Volume per atom and density of crystals that contain silicon

The volume per atom and density listed here for 15 crystals that contain silicon are calculated values. We obtained them with PBE in VASP.

\begin{tabular}{lrr}
\hline
crystal & volume per atom (Å³) & density (g/cm³) \\
\hline
Si6N (Pm-3m) & 27.10 & 1.6 \\
Si3GeO8 (P-4m2) & 18.20 & 2.2 \\
SiO2 (C222\_1) & 14.74 & 2.3 \\
SiCl (P4/mmm) & 19.50 & 2.7 \\
Si5Ge (P3m1) & 20.93 & 2.8 \\
MoSi5 (P4/mmm) & 21.27 & 3.1 \\
SiGeS3 (P-6m2) & 20.61 & 3.2 \\
GaSi2 (P-6m2) & 20.84 & 3.3 \\
Ga2SiS (P2\_1) & 22.41 & 3.7 \\
SiPbS3 (P4mm) & 28.49 & 3.9 \\
SiGe2N (P6/mmm) & 17.79 & 4.4 \\
VSi2 (Cmcm) & 13.17 & 4.5 \\
Mo3Si4 (P6/mmm) & 15.20 & 6.2 \\
ZnSi2Pb2 (I4/mmm) & 23.08 & 7.7 \\
WSiGe4 (P6/mmm) & 17.12 & 8.1 \\
\hline
\end{tabular}

Sorting by density does not put the crystals in any recognisable order of volume per atom. The density follows directly from two numbers: the mean atomic mass and the volume per atom. Mass in u over volume in Å³, times 1.6605, gives g/cm³. SiPbS3 has the largest volume per atom in the table, at 28.49 Å³. The smallest volume per atom belongs to VSi2, at 13.17 Å³. If you separate the 3 crystals that contain sulfur from the others, their mean volume per atom is 23.84 Å³, against 19.08 Å³ for the remainder. With PBE, the calculated volumes are usually slightly larger than measured values, and the densities correspondingly slightly too low.